### Results for crystals of space group P-4m2 that contain tellurium: band gap and lattice parameter a

We calculate the band gap and lattice parameter a of 19 crystals of space group P-4m2 that contain tellurium with PBE, using VASP, and collect the values in the table below.

| crystal | band gap (eV) | a (Å) |
|---|---|---|
| Hg2TeS | 0.0 | 4.4835 |
| InCuTe2 | 0.0 | 4.4667 |
| MgCdTe2 | 1.4 | 4.6496 |
| MgZnTe2 | 1.5 | 4.4722 |
| Li2VTe2 | 0.0 | 4.5201 |
| MnCdTe2 | 1.3 | 4.5596 |
| HfTiTe4 | 0.0 | 4.9144 |
| La2MoSbTe2 | 0.0 | 4.1573 |
| Be2TeSe | 1.9 | 3.8433 |
| Zn2TeS | 0.9 | 4.1231 |
| MgMnTe2 | 1.7 | 4.5187 |
| ZnCdTe2 | 0.7 | 4.5131 |
| Cd2TeS | 0.5 | 4.4456 |
| ZrHfAlAsTe2 | 0.0 | 3.8546 |
| Zn3CdTe2O2 | 0.0 | 3.9835 |
| Pb2TeSe | 0.4 | 5.0329 |
| Mg2TeS | 1.7 | 4.3237 |
| CdFeTe2 | 0.0 | 4.4650 |
| Mg3MnTe4 | 1.8 | 4.5612 |

The lattice parameter a ranges from 3.8433 Å for Be2TeSe to 5.0329 Å for Pb2TeSe. Comparing the lattice parameter a with the band gap, we see no consistent pattern in this table. Along the series Zn2TeS 4.1231 Å, Cd2TeS 4.4456 Å, Hg2TeS 4.4835 Å, in which a single element descends its group, each step raises the lattice parameter a.